Calculations with PBEsol, run in Quantum ESPRESSO, provide the mean nearest-neighbour distance and density of the 9 crystals of space group P-4m2 below. Unlike the other columns, the mean atomic mass follows directly from the formula, not from the calculations.

```
crystal	mean nearest-neighbour distance (Å)	density (g/cm³)	mean atomic mass (u)
Si7C	2.209	2.52	26.08
Li2Zn2PN	2.225	4.27	31.60
AlGa2AsN4	1.960	5.10	37.17
Ti8N5	2.033	5.12	34.84
Cu2IBr	2.472	5.81	83.47
HfTiO4	1.980	7.81	48.39
Hf2SiGeSe2	2.684	9.51	102.61
Ti2Al2Cu2PtIr	2.616	9.91	83.01
Hf2Ni2SiGe	2.493	9.94	95.85
```

In most pairs of crystals, the one with the larger mean nearest-neighbour distance also has the higher mean atomic mass. Compared with AlGa2AsN4, Si7C has a larger mean nearest-neighbour distance (2.209 Å against 1.960 Å) and still a mean atomic mass that is lower (26.08 u against 37.17 u). The mean nearest-neighbour distance ranges from 1.960 Å for AlGa2AsN4 to 2.684 Å for Hf2SiGeSe2.